For each of 8 films with (110) faces, the table gives electron affinity and band gap. Values are results of AM05 calculations carried out with SIESTA 5.4.2. The crystal structures had been relaxed with PBEsol before these calculations.

| crystal | crystal structure | film | electron affinity (eV) | band gap (eV) |
|---|---|---|---|---|
| LiAlH4(110) | P-43m | 8.5 Å | 2.800 | 3.59 |
| NaC(110) | I4_1/acd | 11.8 Å | 1.348 | 3.27 |
| HfNF(110) | half-Heusler | 5.4 Å | 2.000 | 2.77 |
| SiC(110) | zinc blende | 6.2 Å, H-capped | 2.670 | 2.38 |
| SiGe(110) | zinc blende | 5.9 Å, H-capped | 2.987 | 1.59 |
| Pb3Te2Se(110) | I4/mmm | 12.7 Å | 3.506 | 1.02 |
| ScN(110) | rock salt | 9.5 Å | 2.580 | 0.31 |
| YScN2(110) | P4/mmm | 4.7 Å | 2.228 | 0.24 |

No clear relation between the electron affinity and the band gap is apparent in this table. Pb3Te2Se(110) has the largest electron affinity in this set (3.506 eV). The smallest value is that of NaC(110) (1.348 eV).